## Crystals of space group P4/nmm: density and maximum zone-centre phonon frequency without LO shift

The 18 crystals of space group P4/nmm in the following table were each treated with PBEsol in the unnamed plane-wave code, and the table shows the calculated density and maximum zone-centre phonon frequency without LO shift. These results do not show whether each crystal can be made, and a number of them are purely hypothetical.

| crystal | density (g/cm³) | max. phonon at Γ, no LO shift (cm⁻¹) |
|---|---|---|
| ThIr2Si2 | 13.1 | 440.11 |
| ThCu2Pb2 | 11.9 | 219.31 |
| ZrWN | 11.3 | 450.93 |
| Ni2AuPdSn2 | 11.1 | 227.43 |
| TaVSi | 9.5 | 409.97 |
| Lu2BiAs | 9.2 | 222.49 |
| ThAsSe | 9.1 | 197.07 |
| ZrMoN2 | 8.3 | 571.92 |
| TiNbCu | 7.5 | 271.88 |
| BaSrHfSnO6 | 7.4 | 832.06 |
| PdSiGe | 7.2 | 408.69 |
| BaCuTe2 | 6.4 | 197.11 |
| YMnGa | 6.2 | 240.59 |
| SrCuTeF | 6.2 | 268.00 |
| BaZrN2 | 6.0 | 703.22 |
| LaMgBN | 5.1 | 1071.85 |
| KCdSb | 4.9 | 143.66 |
| LiFeP | 4.0 | 423.67 |

At the top of the range for maximum zone-centre phonon frequency without LO shift is LaMgBN, with 1071.85 cm⁻¹. At the bottom is KCdSb, with 143.66 cm⁻¹. The maximum zone-centre phonon frequency without LO shift and the density do not appear to be related in any clear way for these crystals. Of the crystals in the table, 4 contain nitrogen. Their mean maximum zone-centre phonon frequency without LO shift is 699.48 cm⁻¹, whereas that of the rest is 321.57 cm⁻¹.